Listed below are 7 films with (111) faces with their work function and density of states near the Fermi level, all calculated with SCAN using GPAW. The crystal structures had been relaxed beforehand with a different method, PBEsol.

<table>
<tr><th>crystal</th><th>crystal structure</th><th>film</th><th>work function (eV)</th><th>DOS within 0.2 eV of the Fermi level (states/eV per atom)</th></tr>
<tr><td>CuAu3(111)</td><td>Cu3Au type</td><td>4.6 Å</td><td>5.3</td><td>0.301</td></tr>
<tr><td>Au2Rh3(111)</td><td>–</td><td>11 Å, Au at the surface</td><td>5.3</td><td>1.031</td></tr>
<tr><td>Rh(111)</td><td>–</td><td>11 Å, Rh at the surface</td><td>5.2</td><td>1.433</td></tr>
<tr><td>Cu3Au(111)</td><td>Cu3Au type</td><td>8.6 Å</td><td>5.0</td><td>0.271</td></tr>
<tr><td>TiAl2(111)</td><td>fluorite</td><td>17.8 Å</td><td>4.5</td><td>0.770</td></tr>
<tr><td>Mo(111)</td><td>bcc</td><td>5.4 Å</td><td>4.0</td><td>1.097</td></tr>
<tr><td>In(111)</td><td>bcc</td><td>10.7 Å</td><td>4.0</td><td>0.464</td></tr>
</table>

Averaged over the 3 crystals that contain gold, the work function is 5.2 eV. The remaining crystals average 4.4 eV. Within this table, the density of states near the Fermi level cannot be read from the work function.